### Computed Drude plasma energy and Fermi velocity for crystals of the Cu3Au type

Each of the 14 crystals of the Cu3Au type below appears with its Drude plasma energy and Fermi velocity. The values come from calculations with PBE in Quantum ESPRESSO 7.5.

| crystal | Drude plasma energy (eV) | mean Fermi velocity (×10⁵ m/s) |
|---|---|---|
| Ag3Au | 8.2 | 10.48 |
| InPt3 | 4.8 | 3.82 |
| W3Mo | 7.7 | 3.87 |
| TiPd3 | 2.5 | 2.40 |
| TaRh3 | 5.4 | 5.08 |
| CuAu3 | 7.2 | 9.01 |
| TaCo3 | 4.3 | 2.57 |
| Cu3Au | 7.3 | 8.55 |
| LaPd3 | 4.5 | 7.23 |
| TaIr3 | 5.2 | 5.96 |
| Zr3Hf | 6.2 | 4.35 |
| Pt3Pb | 2.1 | 2.92 |
| ZrIr3 | 6.1 | 4.99 |
| Cu3Pt | 6.5 | 5.19 |

- The Fermi velocity ranges from 2.40 ×10⁵ m/s for TiPd3 to 10.48 ×10⁵ m/s for Ag3Au.
- The Drude plasma energy and the Fermi velocity mostly rise together in this table.
- W3Mo and LaPd3 run against this trend: W3Mo has the higher Drude plasma energy (7.7 eV against 4.5 eV), yet its Fermi velocity is lower, 3.87 ×10⁵ m/s against 7.23 ×10⁵ m/s.
- The 3 crystals that contain gold have a mean Fermi velocity of 9.35 ×10⁵ m/s, the others one of 4.40 ×10⁵ m/s.
- The Fermi velocity climbs step by step as one element descends its group: TaCo3 2.57 ×10⁵ m/s, TaRh3 5.08 ×10⁵ m/s, TaIr3 5.96 ×10⁵ m/s.